**A table of crystals of space group Fm-3m: Drude plasma energy, mean nearest-neighbour distance and density**

Using PBEsol in GPAW 26.7.0, we calculated the Drude plasma energy, mean nearest-neighbour distance and density of 11 crystals of space group Fm-3m, and the results are collected in the table below. The mean atomic mass is given by the formula of each crystal, not by the calculations.

| crystal | mean atomic mass (u) | Drude plasma energy (eV) | mean nearest-neighbour distance (Å) | density (g/cm³) |
|---|---|---|---|---|
| Rb3Na | 70 | 3.10 | 4.4994 | 1.65 |
| K3Li | 31 | 3.70 | 4.1509 | 0.94 |
| RbNa3 | 39 | 4.07 | 3.9400 | 1.36 |
| KLi3 | 15 | 4.97 | 3.4630 | 0.78 |
| Ta3W | 182 | 8.53 | 2.8103 | 17.66 |
| Nb3Mo | 94 | 8.74 | 2.7944 | 9.26 |
| AlAg3 | 88 | 8.85 | 2.7659 | 8.93 |
| TaW3 | 183 | 7.28 | 2.7538 | 18.92 |
| NbMo3 | 95 | 7.74 | 2.7352 | 10.03 |
| AlMo3 | 79 | 5.87 | 2.6950 | 8.67 |
| AlCu3 | 54 | 9.14 | 2.5025 | 7.49 |

The mean nearest-neighbour distance and the Drude plasma energy pull in opposite directions for most of these crystals, a larger mean nearest-neighbour distance generally coming with a lower Drude plasma energy. One pair that breaks the pattern is Nb3Mo and AlMo3. Although Nb3Mo has a larger mean nearest-neighbour distance (2.7944 Å, compared with 2.6950 Å for AlMo3), its Drude plasma energy is higher (8.74 eV, compared with 5.87 eV). Of all the crystals here, AlCu3 has the highest Drude plasma energy, at 9.14 eV, and Rb3Na the lowest Drude plasma energy, at 3.10 eV.